This table lists work function and density of states near the Fermi level for 13 films with (101) faces, all calculated with PBE in SIESTA. The structures themselves were relaxed beforehand with PBEsol.

```
crystal        crystal structure    film  work function (eV)  DOS within 0.2 eV of the Fermi level (states/eV per atom)
Zr2Ni(101)                I4/mcm   6.0 Å               2.934                                                      1.174
Ni2B(101)                 I4/mcm   8.0 Å               4.655                                                      0.622
Co2B(101)                 I4/mcm   7.9 Å               4.426                                                      1.183
Zr4AuP(101)               P4/mcc   4.1 Å               3.120                                                      1.036
Ta2Si(101)                I4/mcm   7.8 Å               3.753                                                      0.778
LaMn2Si2(101)             I4/mmm  11.1 Å               4.379                                                      0.751
FePt(101)                 P4/mmm  13.1 Å               4.924                                                      0.770
Zr2Si(101)                I4/mcm   6.2 Å               2.817                                                      1.019
FeGe2(101)                I4/mcm   7.5 Å               4.233                                                      0.577
RbFe2Bi2(101)             I4/mmm   3.5 Å               3.317                                                      0.645
LaCo2P2(101)              I4/mmm   7.1 Å               3.987                                                      0.621
BaCr2As2(101)             I4/mmm   3.8 Å               3.630                                                      0.290
Tl2Au(101)                I4/mcm   8.9 Å               3.556                                                      0.401
```

Of all the crystals listed, Co2B(101) comes out with the highest density of states near the Fermi level, 1.183 states/eV per atom, while BaCr2As2(101) has the lowest, 0.290 states/eV per atom. There's no obvious trend connecting density of states near the Fermi level with work function in these data. With density of states near the Fermi level at 1.174 states/eV per atom and 1.183 states/eV per atom, Zr2Ni(101) and Co2B(101) are practically twins there, but not in work function, where they have 2.934 eV and 4.426 eV.